**Crystals of two elements compared by maximum lasting d-shell moment and maximum instantaneous d-shell moment**

Listed below are 7 crystals of two elements together with their maximum lasting d-shell moment and maximum instantaneous d-shell moment, as calculated in w2dynamics at the PBEsol+DMFT level. Before these calculations, the structures were relaxed using r2SCAN+D3(BJ), which is not the method used for the values here. DMFT describes the paramagnet at 600 K.

```
crystal           max. lasting moment of a d shell (μB)  max. instantaneous moment of a d shell (μB)
NbF4 (I4/mmm)                                     0.944                                        1.354
NbSe2 (R3m)                                       0.289                                        1.710
TiTe2 (P6_3/mmc)                                  0.107                                        1.524
NbTe2 (Pa-3)                                      1.277                                        2.099
NbS2 (R3m)                                        0.245                                        1.695
PdSe2 (Pnnm)                                      0.090                                        0.890
PdS2 (CdI2 type)                                  0.041                                        1.013
```

The maximum lasting d-shell moment and the maximum instantaneous d-shell moment tend to rise together: a larger maximum lasting d-shell moment mostly goes with a larger maximum instantaneous d-shell moment. One case running against this is NbF4, whose maximum lasting d-shell moment (0.944 μB) exceeds that of NbS2 (0.245 μB) while its maximum instantaneous d-shell moment (1.354 μB) is smaller than that of NbS2 (1.695 μB). Of the crystals in the table, 4 contain niobium. Their maximum instantaneous d-shell moment averages 1.715 μB, against 1.142 μB for the others.